**Minimum direct gap and effective hole mass for a set of crystals that contain tin**

For 8 crystals that contain tin, the minimum direct gap and effective hole mass given below were obtained from LDA calculations carried out in CP2K. Of the quantities in the table, the mean atomic mass alone is fixed by the formula and is not a calculated result.

| crystal | structure | mean atomic mass (u) | minimum direct gap (eV) | hole mass (mₑ) |
|---|---|---|---|---|
| Si14GeSn | P-4m2 | 36.53 | 0.3 | 0.22 |
| ZrTiSn2O6 | Fm-3m | 47.25 | 1.7 | 0.34 |
| TiSn3O6 | P4/mmm | 50.00 | 1.2 | 0.35 |
| SnSeS | P1 | 76.58 | 0.9 | 0.55 |
| ZnCdSn2O4 | Imm2 | 59.90 | 1.0 | 0.56 |
| Si7SnC8 | Pm | 25.71 | 1.7 | 0.70 |
| Si2GeSn3N8 | Cm | 42.64 | 1.4 | 0.71 |
| ZnSn5O6 | P4mm | 62.91 | 1.0 | 1.25 |

With 1.25 mₑ, ZnSn5O6 has the largest effective hole mass of all entries, whereas the effective hole mass of Si14GeSn, 0.22 mₑ, is the smallest. No clear relation between minimum direct gap and effective hole mass is apparent in this table.